### A table of mean nearest-neighbour distance, formation energy and density for crystals of space group P3m1 that contain carbon

The values in the table below are the mean nearest-neighbour distance, formation energy and density of 9 crystals of space group P3m1 that contain carbon, calculated with r2SCAN+rVV10 using VASP 6.6.1. I included the mean atomic mass, though it comes from the formula alone and not from the calculations.

| crystal | mean atomic mass (u) | mean nearest-neighbour distance (Å) | formation energy (eV/atom) | density (g/cm³) |
|---|---|---|---|---|
| GePb6C5 | 115 | 2.327 | 1.2617 | 9.312 |
| TaNb2WC2 | 96 | 2.171 | -0.4830 | 11.693 |
| Si6GeC5 | 25 | 1.924 | -0.1035 | 3.404 |
| SnPbC2 | 87 | 2.099 | 1.1403 | 8.119 |
| HfNbCN | 74 | 2.231 | -1.3036 | 10.869 |
| ZrSi2C3 | 31 | 1.871 | 0.4035 | 4.445 |
| TiPbC2 | 70 | 2.023 | 0.5624 | 6.828 |
| Si5Ge2C5 | 29 | 1.911 | 0.5263 | 3.835 |
| GeSn6C5 | 70 | 2.218 | 0.7140 | 6.611 |

The mean nearest-neighbour distance and the mean atomic mass broadly go together here, so that a larger mean nearest-neighbour distance usually comes with a higher mean atomic mass. An example that does not follow the pattern is Si6GeC5, whose mean nearest-neighbour distance of 1.924 Å exceeds the 1.871 Å of ZrSi2C3, while the mean atomic mass of Si6GeC5 (25 u) is lower than that of ZrSi2C3 (31 u).